The table below lists the maximum shift of a host atom and defect formation energy of 15 point defects in crystals that contain cadmium, as calculated with PET-OMAD-S in UPET.

\begin{tabular}{lrrrr}
\hline
crystal & crystal structure & defect & max. shift of a host atom (Å) & defect formation energy (eV) \\
\hline
ZnCd3Te4 & P-43m & Cd interstitial, cell of 33 atoms & 0.15 & 1.53 \\
CdHg2Te3 & P3m1 & Cd-on-Te antisite (next to 4 Hg), cell of 24 atoms & 0.16 & 1.53 \\
Zn5Cd5Te8S2 & Cm & Zn interstitial, cell of 41 atoms & 1.11 & 1.20 \\
MgCd3S4 & Amm2 & Mg interstitial, cell of 33 atoms & 1.28 & 1.48 \\
SrCd & CsCl type & N interstitial, cell of 33 atoms & 0.25 & -0.17 \\
CdHg3Te3Se & Pmm2 & Cd interstitial, cell of 33 atoms & 3.08 & 0.74 \\
SrCd2Sb2 & P-3m1 & Sr-on-Cd antisite, cell of 30 atoms & 0.18 & -0.87 \\
HgCdTe2 & P-4m2 & Hg interstitial, cell of 33 atoms & 0.18 & 1.20 \\
Zn3BeCd4Te8 & Pm & Zn-on-Cd antisite (site 2 of 4), cell of 32 atoms & 0.15 & -0.10 \\
Zn3CdO4 & P-4m2 & Cd interstitial, cell of 33 atoms & 2.22 & 3.52 \\
CdPbTe2 & R-3m & Te-on-Pb antisite, cell of 28 atoms & 0.07 & 1.14 \\
Cd2TeSe & P-4m2 & Te-on-Se antisite, cell of 32 atoms & 0.14 & 0.35 \\
Cd3TeSeS & P3m1 & Ar interstitial, cell of 25 atoms & 0.18 & 2.27 \\
CdSnTe2 & R-3m & Sn vacancy, cell of 27 atoms & 0.09 & 0.89 \\
Cd2HgTe3 & I-4m2 & Cd interstitial, cell of 31 atoms & 2.74 & 0.76 \\
\hline
\end{tabular}

The maximum shift of a host atom ranges from 0.07 Å for the Te-on-Pb antisite in CdPbTe2 to 3.08 Å for the Cd interstitial in CdHg3Te3Se. Sorting the crystals by maximum shift of a host atom gives no recognizable order in the defect formation energy. For the 4 crystals that contain mercury, the maximum shift of a host atom averages 1.54 Å, against 0.53 Å for the other crystals. The energies listed are for neutral defects, where atoms are exchanged with the pure elements.